**Crystals of space group Cm that contain carbon: lattice parameter c, band gap and volume per atom**

This table lists lattice parameter c, band gap and volume per atom for 10 crystals of space group Cm that contain carbon. All values were calculated with HSE06 in the unnamed plane-wave code.

| crystal | c (Å) | band gap (eV) | volume per atom (Å³) |
|---|---|---|---|
| HfNbC | 5.1287 | 0.0 | 15.0 |
| TiW2CN2 | 5.6899 | 0.0 | 9.9 |
| Si2GeC | 5.6950 | 1.5 | 14.9 |
| NbW2CN2 | 5.7746 | 0.0 | 10.3 |
| TaW2CN2 | 5.7757 | 0.0 | 10.3 |
| Cu2AgC3S3N3 | 5.9969 | 3.3 | 19.6 |
| CuAg2C3S3N3 | 6.1148 | 3.3 | 21.5 |
| Ag3TeC3S2N3 | 6.4168 | 3.2 | 25.7 |
| Ag3Te2C3SN3 | 6.5446 | 3.0 | 27.9 |
| SiGe6Sn4C | 7.0583 | 0.0 | 23.9 |

Crystals with a larger volume per atom mostly have a larger lattice parameter c as well. Compare HfNbC with NbW2CN2. The volume per atom of HfNbC, 15.0 Å³, is larger than the 10.3 Å³ of NbW2CN2. The lattice parameter c of HfNbC, 5.1287 Å, is smaller than the 5.7746 Å of NbW2CN2. This goes against the tendency.